This page collects calculated work function and surface energy for 10 films with (100) faces. The calculations used PBEsol as implemented in GPAW 26.7.0.

| crystal | crystal structure | film | work function (eV) | surface energy (J/m²) |
|---|---|---|---|---|
| FeCo(100) | Cmmm | 5.6 Å | 4.3 | 2.914 |
| TaP2(100) | C2/m | 11.6 Å | 3.9 | 2.658 |
| Co3Pd(100) | Imm2 | 3.9 Å | 4.7 | 2.530 |
| AlNi(100) | C2/m | 21.4 Å | 4.6 | 2.142 |
| Ti2SiGe(100) | Pmn2_1 | 5.5 Å | 4.1 | 1.921 |
| RbZrFeAs2(100) | I-4m2 | 8.4 Å | 3.5 | 0.906 |
| CaZn2Ge2(100) | P4/nmm | 6.3 Å | 4.2 | 0.870 |
| InAu2Sb(100) | Pmmn | 8.8 Å | 4.5 | 0.759 |
| In2BAsP2(100) | I-4m2 | 7.6 Å | 4.6 | 0.473 |
| MgPb(100) | C2/m | 16.4 Å | 3.8 | 0.434 |

FeCo(100) has the highest surface energy, at 2.914 J/m². MgPb(100) has the lowest, at 0.434 J/m². The work function varies without a clear pattern when the crystals are ordered by surface energy.